### Table of entropy at 298 K, Young's modulus, heat capacity at 300 K and linear thermal expansion coefficient at 300 K for crystals of four elements

This table covers 7 crystals of four elements. The entropy at 298 K, Young's modulus, heat capacity at 300 K and linear thermal expansion coefficient at 300 K shown for each were calculated with PET-OMAD-S, with UPET as the code.

```
crystal,structure,entropy at 298 K (J/(K·mol of atoms)),Young's modulus (GPa),isobaric heat capacity at 300 K (J/(K·mol of atoms)),linear thermal expansion at 300 K (×10⁻⁶/K)
Li2MgZnAs2,P-4m2,28.7,90.4,23,18.1
CaMgSi2O6,R-3,12.8,218.8,17,12.3
ZnAlGaSe4,I-4,34.8,64.3,23,10.4
Sc4Ni3PdSb4,P-43m,31.8,144.8,24,10.2
ZnCd2HgS4,P-4m2,36.6,53.4,23,4.5
AlGaInSb3,Imm2,39.4,60.6,24,3.9
In4SbAs2P,P-42m,39.2,63.1,24,3.5
```

The entropy at 298 K and the Young's modulus mostly move in opposite directions here. A crystal with a higher entropy at 298 K usually has a lower Young's modulus. One exception is Sc4Ni3PdSb4 compared with Li2MgZnAs2: Sc4Ni3PdSb4 has the higher entropy at 298 K of the two (31.8 J/(K·mol of atoms) against 28.7 J/(K·mol of atoms)), yet its Young's modulus is higher (144.8 GPa against 90.4 GPa).

One limit to keep in mind: calculations of this kind do not show whether a crystal can be made, and some of these exist only on paper.